The table lists 12 crystals of space group P4/mmm that contain oxygen with their density, Poisson's ratio and shear modulus. We calculate all values with SevenNet-0+D3(BJ) in SevenNet.

| crystal | density (g/cm³) | Poisson's ratio | shear modulus (GPa) |
|---|---|---|---|
| NaHf2BiO6 | 8.4 | 0.315 | 71.3 |
| Ba3HfSn2O9 | 7.4 | 0.247 | 90.3 |
| Ba2TaAlO6 | 7.4 | 0.232 | 101.3 |
| Ba2TiPbO6 | 7.2 | 0.244 | 79.8 |
| NaSn2BiO6 | 7.1 | 0.289 | 76.5 |
| BaHfSO2 | 7.0 | 0.285 | 74.6 |
| SrCaHf2O6 | 7.0 | 0.277 | 88.8 |
| LiSn2BiO6 | 6.9 | 0.295 | 75.4 |
| Sr2TaInO6 | 6.8 | 0.295 | 72.3 |
| Ba3Zr2HfO9 | 6.8 | 0.256 | 94.3 |
| NaZr2BiO6 | 6.0 | 0.344 | 57.4 |
| LiTi2BiO6 | 5.9 | 0.331 | 70.3 |

The Poisson's ratio and the shear modulus tend to move in opposite directions. A higher Poisson's ratio usually goes with a lower shear modulus. An exception is Ba3Zr2HfO9 against Ba2TiPbO6. Its Poisson's ratio is higher (0.256 against 0.244), yet its shear modulus is higher (94.3 GPa against 79.8 GPa). NaZr2BiO6 has the highest Poisson's ratio in the table, at 0.344. Ba2TaAlO6 has the lowest, at 0.232. Group the crystals. Those that contain barium (5 of them) average 0.253 in Poisson's ratio. The remaining ones average 0.307. Calculations like these leave open whether each crystal can actually be made. A few may exist only on paper.